We ran LAK calculations in VASP 6.6.1 for 15 crystals that contain carbon, and the table shows the resulting minimum direct gaps. Before these calculations, the crystal structures had been relaxed with PBE. Keep in mind that the mean atomic mass comes from the chemical formula, not from the calculations.

```
crystal   structure  minimum direct gap (eV)  mean atomic mass (u)
Si7PbC8        P3m1                    1.160                  31.2
Si3Sn2C5       P3m1                    2.538                  38.2
Si4SnC5       I-4m2                    2.014                  29.1
Na4SiCO6         C2                    3.503                  19.0
Si5PbC6        P3m1                    1.336                  35.0
SiC3            R3m                    3.864                  16.0
Ge3Pb2C5         C2                    1.358                  69.2
HfSn3C4       P-43m                    2.764                  72.8
Sn3Pb2C5         C2                    0.209                  83.1
Ag2CO3       P2_1/m                    1.655                  46.0
Si5GeC6        P3m1                    3.996                  23.8
Ag4SiCO6         C2                    1.283                  47.3
CoCO3          R-3c                    1.936                  23.8
Si3Pb2C5       P3m1                    0.553                  55.9
Si5SnC6        P3m1                    3.183                  27.6
```

There is a general trend in the table for the minimum direct gap to be smaller where the mean atomic mass is higher. An example that goes the other way: the mean atomic mass of HfSn3C4 (72.8 u) is higher than that of Si7PbC8 (31.2 u), and still HfSn3C4 has a larger minimum direct gap, 2.764 eV compared with 1.160 eV. Averaged over the 5 crystals that contain lead, the minimum direct gap is 0.923 eV. For the remaining crystals it is 2.674 eV. Among the crystals in the table, Si5GeC6 has the largest minimum direct gap at 3.996 eV, and Sn3Pb2C5 has the smallest at 0.209 eV. The minimum direct gap decreases step by step through Si5GeC6 3.996 eV, Si5SnC6 3.183 eV, Si5PbC6 1.336 eV, a series in which only one element changes, down a single group.